**Crystals of two elements: calculated entropy at 298 K and heat capacity at 300 K**

This table holds the entropy at 298 K and heat capacity at 300 K that I calculated for 15 crystals of two elements. The calculations were done with PBEsol in Quantum ESPRESSO.

```
crystal   structure  entropy at 298 K (J/(K·mol of atoms))  isobaric heat capacity at 300 K (J/(K·mol of atoms))
InPd3    Cu3Au type                                   38.2                                                  25.2
PtSb2          Pa-3                                   37.0                                                  24.3
AgCl      rock salt                                   47.4                                                  25.7
TaW       CsCl type                                   34.8                                                  24.5
NaBr      rock salt                                   43.2                                                  25.7
Ta3Sb         Pm-3n                                   36.5                                                  24.5
RuS2           Pa-3                                   18.6                                                  20.7
Al3Ag         P-6m2                                   32.0                                                  24.4
AlMo3         Pm-3n                                   25.1                                                  22.8
IrMo           Pmma                                   31.8                                                  24.3
InTe      rock salt                                   49.4                                                  25.8
ZrPd2        I4/mmm                                   38.4                                                  24.9
ScPd      CsCl type                                   39.7                                                  25.0
AuSb2          Pa-3                                   44.7                                                  24.9
SiGe           Imm2                                   26.5                                                  21.7
```

Sorting by entropy at 298 K shows a tendency: the crystals with a higher entropy at 298 K mostly have a higher heat capacity at 300 K. AuSb2 and InPd3 are an exception. AuSb2 has the higher entropy at 298 K (44.7 J/(K·mol of atoms) against 38.2 J/(K·mol of atoms)). Yet its heat capacity at 300 K is lower, at 24.9 J/(K·mol of atoms) against 25.2 J/(K·mol of atoms). Comparing PtSb2 with TaW gives another exception. PtSb2 has the higher entropy at 298 K, 37.0 J/(K·mol of atoms) compared with 34.8 J/(K·mol of atoms). Its heat capacity at 300 K, however, is lower, with 24.3 J/(K·mol of atoms) for PtSb2 and 24.5 J/(K·mol of atoms) for TaW. The largest value of entropy at 298 K in this set, 49.4 J/(K·mol of atoms), is that of InTe. The smallest, 18.6 J/(K·mol of atoms), is that of RuS2.